Calculated densities of states near the Fermi level of crystals of three elements

The values below are calculated, not measured. They give the densities of states near the Fermi level of 13 crystals of three elements, from WC runs in GPAW. Before these calculations, all structures had been relaxed with PBE. Unlike the other columns, the mean atomic mass follows directly from the formula.

\begin{tabular}{lrr}
\hline
crystal & mean atomic mass (u) & DOS within 0.2 eV of the Fermi level (states/eV per atom) \\
\hline
TiCr2Si6 (C222) & 36 & 0.6 \\
Al4CoRh (R-3m) & 45 & 0.5 \\
CaAl2Ge2 (P-3m1) & 48 & 0.1 \\
MgMnGe (P4/nmm) & 51 & 0.6 \\
CdPbH4 (P4/mmm) & 54 & 0.1 \\
TaNbAl6 (C2/m) & 54 & 0.1 \\
LaCo2B2 (I4/mmm) & 56 & 0.4 \\
V2GeSn (P3m1) & 73 & 1.2 \\
WMoN2 (P-6m2) & 77 & 0.5 \\
NbTeO (Cmmm) & 79 & 0.7 \\
TiTaRu4 (F-43m) & 106 & 1.3 \\
Cd5Te4Se (C2/m) & 115 & 0.3 \\
Ge3SnPb2 (I-4m2) & 125 & 0.2 \\
\hline
\end{tabular}

The density of states near the Fermi level averages 0.2 states/eV per atom over the 3 crystals that contain aluminium. Over the other crystals it averages 0.6 states/eV per atom. We see no clear link between the mean atomic mass and the density of states near the Fermi level in these data.